Computed maximum atomic spin moment, work function and density of states near the Fermi level for a set of films that contain cobalt

This table contains calculated maximum atomic spin moment, work function and density of states near the Fermi level for 6 films that contain cobalt. Method: rVV10. Code: VASP 6.6.1. All calculations use structures previously relaxed with PBE.

```
crystal,crystal structure,film,max. spin moment of an atom (μB),work function (eV),DOS within 0.2 eV of the Fermi level (states/eV per atom)
AlFeCo2(110),P4/mmm,8.1 Å,2.8,4.951,0.63
CoCu2(0001),–,"13 Å, Cu at the surface",1.6,5.127,0.84
CoCuAu(0001),–,"13 Å, Au at the surface",1.7,5.296,0.91
Fe3Co(010),–,"8 Å, Co at the surface",2.7,5.066,0.96
Fe6CoPd(010),–,"8 Å, Pd at the surface",2.7,5.119,1.00
CoPt(110),P4/mmm,3.8 Å,2.0,5.384,1.42
```

Extremes of maximum atomic spin moment: maximum 2.8 μB (AlFeCo2(110)), minimum 1.6 μB (CoCu2(0001)). Crystals with a larger work function tend to have a smaller maximum atomic spin moment. Counter to this, CoPt(110) combines a larger work function than CoCu2(0001) (5.384 eV against 5.127 eV) with a larger maximum atomic spin moment (2.0 μB against 1.6 μB). Crystals that contain iron (3 in the table) average 2.7 μB in maximum atomic spin moment, against 1.8 μB for the others. Pair with matching work function but differing maximum atomic spin moment: CoCu2(0001) (5.127 eV, 1.6 μB) and Fe6CoPd(010) (5.119 eV, 2.7 μB).